# Computed formation energy and effective hole mass for a set of crystals of space group R-3m

The table lists the formation energy and effective hole mass of 7 crystals of space group R-3m. All values were calculated with PBEsol in VASP.

```
crystal     formation energy (eV/atom)  hole mass (mₑ)
Li3AgCl4                        −1.499             1.8
ScTlS2                          −1.398             0.3
Ra2SrP2O8                       −2.940             2.4
Na4TlBrCl4                      −1.620             4.2
KNa4AgSb2                       −0.368             0.4
Y2Sc2InN5                       −1.515             0.4
CsLaSe2                         −1.790             0.6
```

The formation energy ranges from −2.940 eV/atom for Ra2SrP2O8 to −0.368 eV/atom for KNa4AgSb2. The data show a tendency for the formation energy and the effective hole mass to move in opposite directions. A crystal with a higher formation energy mostly has a smaller effective hole mass. A counterexample is found in Li3AgCl4 and Y2Sc2InN5. With −1.499 eV/atom against −1.515 eV/atom, Li3AgCl4 has the higher formation energy. With 1.8 mₑ against 0.4 mₑ, its effective hole mass is still larger than that of Y2Sc2InN5.